## Band gaps for a set of crystals that contain cadmium

For 13 crystals that contain cadmium we computed the band gaps at the PBE+D4 level in CP2K 2026.2. The results are given in the following table. All calculations start from structures relaxed with PBE. The mean atomic mass is not a calculated result. It follows directly from the formula.

| crystal | structure | band gap (eV) | mean atomic mass (u) |
|---|---|---|---|
| BaCd2Sb2 | P-3m1 | 0.00 | 121.1 |
| ZnCdO2 | P-4m2 | 0.00 | 52.4 |
| Zn2CdHgSe4 | P3m1 | 0.00 | 95.0 |
| MgZnCd6Hg2Te10 | Pm | 0.24 | 122.1 |
| ZnCdHg2S4 | Cm | 0.29 | 88.4 |
| Zn5CdO6 | P31m | 0.43 | 44.6 |
| MgZn3Cd2O6 | C2 | 0.52 | 45.1 |
| ZnCdSe2 | P6_3mc | 0.58 | 83.9 |
| MgZn2CdO4 | Cm | 0.75 | 41.4 |
| MgZn2CdO4 | Amm2 | 0.75 | 41.4 |
| Zn7CdTe8 | R3m | 0.88 | 99.4 |
| Mg2Zn3CdO6 | C2 | 1.07 | 37.8 |
| Al6Cd4SO12 | I-43m | 2.73 | 36.3 |

On the whole, the band gap goes down as the mean atomic mass goes up: where the mean atomic mass is higher, the band gap is mostly smaller. The trend does not hold for Zn7CdTe8 and Zn5CdO6. The mean atomic mass is 99.4 u for Zn7CdTe8 and 44.6 u for Zn5CdO6, while the band gap is 0.88 eV for Zn7CdTe8, which is larger than the 0.43 eV of Zn5CdO6.